Calculated substitution energy, maximum gap near the Fermi level and maximum atomic spin moment of point defects in crystals that contain lithium

The table below gives the substitution energy, maximum gap near the Fermi level and maximum atomic spin moment for 9 point defects in crystals that contain lithium. All values were obtained from PBE calculations carried out in CP2K.

\begin{tabular}{lrrrrr}
\hline
crystal & crystal structure & defect & substitution energy (eV) & max. gap near the Fermi level (eV) & max. spin moment of an atom (μB) \\
\hline
NaLiNb2O6 & R3 & Ru-doped, cell of 40 atoms & 6.78 & 0.958 & 1.87 \\
Li4Br3Cl & Pm-3m & S-doped, cell of 32 atoms & 2.65 & 4.083 & 0.85 \\
Li8S3O & Pm-3m & As-doped, cell of 48 atoms & 4.03 & 2.384 & 0.71 \\
Li2BrCl & P4/mmm & Mg-doped, cell of 32 atoms & 2.73 & 4.148 & 0.94 \\
Li16Nb2N8O & R-3 & S-doped, cell of 27 atoms & 0.96 & 2.573 & 0.55 \\
Li2TaNbO6 & R3 & Hf-doped, cell of 40 atoms & 1.22 & 3.394 & 0.15 \\
Li3BrCl2 & P3m1 & Te-doped, cell of 48 atoms & 3.13 & 2.779 & 0.81 \\
Li2NbBiO6 & R3 & Ti-doped, cell of 40 atoms & 1.35 & 1.508 & 0.19 \\
Cs2LiCl3 & Cmcm & Te-doped, cell of 24 atoms & 3.44 & 2.866 & 0.87 \\
\hline
\end{tabular}

For the majority of entries, a crystal whose maximum atomic spin moment is larger than that of another also has a higher substitution energy. This trend is not without exceptions. Mg-doped Li2BrCl has a larger maximum atomic spin moment than As-doped Li8S3O (0.94 μB against 0.71 μB), yet its substitution energy is lower (2.73 eV against 4.03 eV). The largest maximum atomic spin moment in the table belongs to Ru-doped NaLiNb2O6 (1.87 μB) and the smallest maximum atomic spin moment to Hf-doped Li2TaNbO6 (0.15 μB). The defects are neutral, and their energies refer to atoms exchanged with the pure elements.